This table reports calculated lattice parameter a, density and formation energy for 6 crystals of space group P-1 that contain tungsten. The calculations used r2SCAN in VASP.

\begin{tabular}{lrrr}
\hline
crystal & a (Å) & density (g/cm³) & formation energy (eV/atom) \\
\hline
HfWSiGeO8 & 4.6082 & 8.0 & -2.559 \\
CuWO4 & 4.7044 & 7.7 & -1.799 \\
NbAl9W2 & 4.9701 & 6.4 & -0.273 \\
CaMg5W2O12 & 5.2268 & 5.5 & -2.775 \\
CuWSe4 & 5.5247 & 7.2 & -0.152 \\
CuWS4 & 5.5569 & 5.4 & -0.355 \\
\hline
\end{tabular}

With 5.5569 Å, CuWS4 shows the largest lattice parameter a of the crystals listed, whereas HfWSiGeO8 shows the smallest lattice parameter a, 4.6082 Å. In most cases, the lattice parameter a is smaller where the density is higher.

CuWSe4 and NbAl9W2 depart from this tendency. CuWSe4 has the higher density (7.2 g/cm³ against 6.4 g/cm³), yet its lattice parameter a (5.5247 Å) is larger than that of NbAl9W2 (4.9701 Å). The lattice parameter a does not change monotonically along CuWO4 4.7044 Å, CuWS4 5.5569 Å, CuWSe4 5.5247 Å, although only one element is replaced by the next one down its group.